Computed values of maximum gap near the Fermi level and change in volume per atom, germanium-doped crystals that contain phosphorus

The table below lists 9 germanium-doped crystals that contain phosphorus with their maximum gap near the Fermi level and change in volume per atom. All values were calculated with PBE in VASP 6.6.1.

```
crystal,crystal structure,defect,max. gap near the Fermi level (eV),change in volume (%)
GaIn2P3,P3m1,"Ge-doped, cell of 24 atoms",0.35,-0.717
BaCd2P2,P-3m1,"Ge-doped, cell of 30 atoms",0.45,0.805
Al4SbAs2P,P3m1,"Ge-doped, cell of 32 atoms",0.64,0.639
Al6Sb2As3P,Cm,"Ge-doped, cell of 24 atoms",0.67,0.032
Ga2BP3,Pm,"Ge-doped, cell of 24 atoms",0.77,-0.223
Al5In2P7,R3m,"Ge-doped, cell of 42 atoms",0.77,0.440
AlGa3P4,Amm2,"Ge-doped, cell of 32 atoms",1.04,0.919
Al5As4P,R3m,"Ge-doped, cell of 30 atoms",1.06,0.822
Al4AsP3,P-4m2,"Ge-doped, +1.5% biaxial strain in the (001) plane, cell of 32 atoms",1.14,1.242
```

On the whole, a larger change in volume per atom tends to come with a larger maximum gap near the Fermi level. This does not hold for Ge-doped BaCd2P2 and Ge-doped Ga2BP3. The change in volume per atom of Ge-doped BaCd2P2 is larger (0.805 % against -0.223 %), but its maximum gap near the Fermi level of 0.45 eV is smaller than the 0.77 eV of Ge-doped Ga2BP3. The largest maximum gap near the Fermi level in the table belongs to Ge-doped Al4AsP3, with 1.14 eV, and the smallest to Ge-doped GaIn2P3, with 0.35 eV. Averaged over the 6 crystals that contain aluminium, the maximum gap near the Fermi level is 0.89 eV. For the remaining crystals the mean is 0.52 eV.